Crystals of space group I-4m2: calculated volume per atom, minimum direct gap and density

The volume per atom, minimum direct gap and density of 6 crystals of space group I-4m2 were determined by AM05 calculations in SIESTA and are presented below. The mean atomic mass requires no calculation and is obtained from the chemical formula.

```
crystal   volume per atom (Å³)  minimum direct gap (eV)  density (g/cm³)  mean atomic mass (u)
ZrHfO4                    14.1                     4.16             6.55                 55.62
NbGaO4                    12.4                     1.99             5.05                 37.77
AlGa2Sb3                  29.4                     0.37             5.01                 88.62
AlGa2As3                  23.3                     0.85             4.65                 65.20
Si2Ge3Sn                  23.9                     0.29             4.55                 65.46
AlGa2P3                   20.6                     1.76             3.48                 43.23
```

Crystals with a higher mean atomic mass tend to have a larger volume per atom. This tendency is not without exceptions. Although ZrHfO4 has the higher mean atomic mass (55.62 u against 43.23 u for AlGa2P3), its volume per atom of 14.1 Å³ is smaller than that of AlGa2P3, 20.6 Å³.

Substitution down a single group, as in AlGa2P3 20.6 Å³, AlGa2As3 23.3 Å³, AlGa2Sb3 29.4 Å³, raises the volume per atom at each step. Among the crystals considered, AlGa2Sb3 has the largest volume per atom (29.4 Å³), while NbGaO4 has the smallest (12.4 Å³). Averaged over the 3 crystals that contain aluminium, the volume per atom is 24.4 Å³. The other crystals average 16.8 Å³.